# Calculated basal-plane lattice thermal conductivity at 300 K and elastic constant C13 for crystals of three elements

This table gathers the basal-plane lattice thermal conductivity at 300 K and elastic constant C13 of 13 crystals of three elements, all computed at the PBEsol level with VASP.

```
crystal            basal-plane lattice thermal conductivity at 300 K (W/(m K))  C13 (GPa)
Cd3Te2S (P3m1)                                                               3         32
SrHgO2 (R-3m)                                                                9         51
Al4As3P (I-42m)                                                             45         57
GaAl3N4 (I-42m)                                                             99        155
In3SbP2 (I-4m2)                                                             14         45
ScAl2N3 (P3m1)                                                             109         92
AlNO4 (I-4)                                                                  9         43
Al4AsP3 (P3m1)                                                              50         43
Zn2HgTe3 (I-4m2)                                                             3         39
NaMgAs (P4/nmm)                                                              3         20
LaYO3 (P3m1)                                                                 5         90
ZnGeN2 (I-42d)                                                              62        146
ScAuO2 (P6_3/mmc)                                                            9        119
```

For the 4 members of the table that contain nitrogen, the mean basal-plane lattice thermal conductivity at 300 K comes to 70 W/(m K). The other crystals reach a mean of 16 W/(m K). As a rule, though not without exceptions, the elastic constant C13 rises with the basal-plane lattice thermal conductivity at 300 K. The tendency does not hold everywhere. For Al4AsP3, the basal-plane lattice thermal conductivity at 300 K is 50 W/(m K), above the 5 W/(m K) of LaYO3, but the elastic constant C13 of Al4AsP3, 43 GPa, is lower than that of LaYO3, 90 GPa.